We calculated formation energy, maximum zone-centre phonon frequency without LO shift, volume per atom and elastic constant C33 for 13 crystals of space group P4/nmm with MACE-MPA-0 in MACE 0.3.16, and the results are collected in the table below.

```
crystal	formation energy (eV/atom)	max. phonon at Γ, no LO shift (cm⁻¹)	volume per atom (Å³)	C33 (GPa)
SrGeN2	-0.42	668.76	14.315	209
HfTaC2	-0.86	635.45	11.774	690
NbMoC	-0.41	606.66	13.151	411
NbCr2WN2	-0.51	559.71	10.978	401
MoSiAs	-0.31	349.03	15.457	326
TaSiP	-0.57	308.20	14.917	301
TiNiGe	-0.61	274.41	14.161	189
SmZnSi	-0.55	274.31	19.989	140
NaCdSi	0.10	203.60	24.199	52
BaMgGa	-0.32	202.05	31.663	31
NaCaSb	-0.67	198.19	33.711	47
CaTa2Pb2	0.62	168.90	25.001	152
CaHf2Pb2	0.19	137.57	28.450	109
```

Of all the crystals listed, NaCaSb has the largest volume per atom (33.711 Å³) and NbCr2WN2 the smallest (10.978 Å³). In most cases a larger volume per atom goes along with a lower elastic constant C33. MoSiAs and TiNiGe are a case where it does not hold. MoSiAs has 15.457 Å³ for volume per atom and TiNiGe has 14.161 Å³, yet the elastic constant C33 of MoSiAs is higher, at 326 GPa against 189 GPa. Taking the 3 crystals that contain calcium as one group, their mean volume per atom is 29.054 Å³, while the rest of the table averages 17.060 Å³.